# Calculated substitution energy and distance to the site's neighbours of tin-doped crystals

Listed: substitution energy and distance to the site's neighbours of 15 tin-doped crystals, computed with PET-OMat-S in UPET.

```
crystal	crystal structure	defect	substitution energy (eV)	mean distance to neighbours (Å)
ScSbTe2Se	–	Sn-doped, sheet, cell of 35 atoms	-0.66	2.9592
Re3N	Amm2	Sn-doped, +3% biaxial strain in the (11-20) plane, cell of 32 atoms	2.75	2.8683
Al5Mo	P6_322	Sn-doped, cell of 36 atoms	1.19	2.8569
In4SbAsP2	Cm	Sn-doped, cell of 32 atoms	0.71	2.8088
InCo3BiS2	R-3m	Sn-doped, cell of 28 atoms	-0.73	2.7459
AlAs	zinc blende	Sn-doped, cell of 32 atoms	2.25	2.6166
Ga2AsP	P3m1	Sn-doped, cell of 36 atoms	1.62	2.5751
Zr2Hf3N5	R-3m	Sn-doped, cell of 30 atoms	6.06	2.4519
MoN	P6_3mc	Sn-doped, cell of 32 atoms	4.52	2.3117
Sc5GaN6	C2/m	Sn-doped, cell of 24 atoms	5.27	2.2510
TiN	I4/mmm	Sn-doped, +2.25% biaxial strain in the (001) plane, cell of 32 atoms	6.17	2.1740
GaIn3O6	R3	Sn-doped, cell of 40 atoms	0.30	2.1375
ScInO3	R3c	Sn-doped, cell of 40 atoms	0.16	2.1308
AlGa2InO6	R3	Sn-doped, cell of 40 atoms	0.97	2.1165
Zn2PN3	Cmc2_1	Sn-doped, cell of 36 atoms	3.87	2.0278
```

Knowing the distance to the site's neighbours of a crystal here says little about its substitution energy.